## Mean nearest-neighbour distance, density and formation energy of crystals of space group P2/m

The numbers below are calculated, not measured. They give mean nearest-neighbour distance, density and formation energy for 8 crystals of space group P2/m, from PW91 runs in SIESTA. The mean atomic mass isn't a calculated result. It follows from the formula.

| crystal | mean nearest-neighbour distance (Å) | mean atomic mass (u) | density (g/cm³) | formation energy (eV/atom) |
|---|---|---|---|---|
| ReW3 | 2.7344 | 184.4 | 19.25 | 0.0490 |
| W3Mo | 2.7515 | 161.9 | 16.68 | -0.0029 |
| ZrTa2NbN4 | 2.2138 | 75.3 | 11.21 | -1.3749 |
| ZrHfCN | 2.3030 | 73.9 | 9.85 | -1.5691 |
| TaNb5 | 2.8485 | 107.6 | 9.82 | -0.0045 |
| Ni3AuSn4 | 2.5937 | 106.0 | 9.23 | -0.1182 |
| Ta2NbWSe8 | 2.5697 | 105.9 | 7.95 | -0.4936 |
| TiNb2N3 | 2.1744 | 45.9 | 7.25 | -1.4828 |

The mean nearest-neighbour distance ranges from 2.1744 Å for TiNb2N3 to 2.8485 Å for TaNb5. Crystals with a larger mean nearest-neighbour distance mostly have a higher mean atomic mass as well. It's a tendency, not a rule. ReW3 and TaNb5 are a counterexample. With 2.8485 Å against 2.7344 Å, TaNb5 has the larger mean nearest-neighbour distance. But its mean atomic mass is lower: 107.6 u, against 184.4 u for ReW3.

Calculations like these cannot show that every crystal here can be made. Some of them are only known on paper.